**Density of states near the Fermi level and maximum atomic spin moment of point defects in crystals that contain manganese**

VASP calculations at the LDA level gave the density of states near the Fermi level and maximum atomic spin moment of 8 point defects in crystals that contain manganese shown in the table.

```
crystal     crystal structure                               defect  DOS within 0.4 eV of the Fermi level (states/eV per atom)  max. spin moment of an atom (μB)
TiMnPd2Sb2                R3m  Pd-on-Ti antisite, cell of 24 atoms                                                      0.411                              3.80
TiMnCo2               Heusler         Ti vacancy, cell of 31 atoms                                                      0.730                              2.69
MnCoNi3Pt3              P-4m2  Pt-on-Co antisite, cell of 32 atoms                                                      1.371                              2.82
MnFe5Se6                P-3m1                             6.67% In                                                      1.005                              2.99
Mn2CrGaN                 Pmm2                               25% Ti                                                      1.026                              0.95
MnFe                CsCl type                               25% Zn                                                      1.555                              1.45
MnTe2                    Pa-3           As-doped, cell of 24 atoms                                                      0.952                              1.61
MnGaPt               P6_3/mmc                               25% Ti                                                      0.625                              3.07
```

The maximum atomic spin moment and the density of states near the Fermi level tend to change in opposite directions: crystals with a larger maximum atomic spin moment mostly have a lower density of states near the Fermi level. One exception is the Pt-on-Co antisite in MnCoNi3Pt3. Its maximum atomic spin moment is larger than that of As-doped MnTe2 (2.82 μB against 1.61 μB), but its density of states near the Fermi level, 1.371 states/eV per atom, is higher than that of As-doped MnTe2, 0.952 states/eV per atom. MnFe5Se6 with 6.67% In and the Ti vacancy in TiMnCo2 form another exception. Although MnFe5Se6 with 6.67% In has a larger maximum atomic spin moment than the Ti vacancy in TiMnCo2 (2.99 μB and 2.69 μB), the density of states near the Fermi level of MnFe5Se6 with 6.67% In (1.005 states/eV per atom) is higher than that of the Ti vacancy in TiMnCo2 (0.730 states/eV per atom). The Pd-on-Ti antisite in TiMnPd2Sb2 has the largest maximum atomic spin moment (3.80 μB) and Mn2CrGaN with 25% Ti the smallest (0.95 μB).